# Mean nearest-neighbour distance and density across crystals of space group C2/m

The table lists the mean nearest-neighbour distance and density of 7 crystals of space group C2/m, calculated with PBE in the unnamed plane-wave code. Since PBE usually gives slightly larger volumes than measured, the calculated densities tend to be slightly low.

| crystal | mean nearest-neighbour distance (Å) | density (g/cm³) |
|---|---|---|
| Hf2Ta5N7 | 2.198 | 14.6 |
| La4CoPdO8 | 2.145 | 6.7 |
| Bi3Sb4I3 | 3.063 | 6.5 |
| ZrHfO4 | 2.077 | 6.4 |
| Li2PdO2 | 1.997 | 4.8 |
| Na2FeCoF6 | 2.118 | 3.8 |
| Si | 2.350 | 2.2 |

Knowing the density tells us little about the mean nearest-neighbour distance here. Nearly equal densities, 6.5 g/cm³ for Bi3Sb4I3 and 6.4 g/cm³ for ZrHfO4, come with mean nearest-neighbour distances that differ clearly, 3.063 Å and 2.077 Å.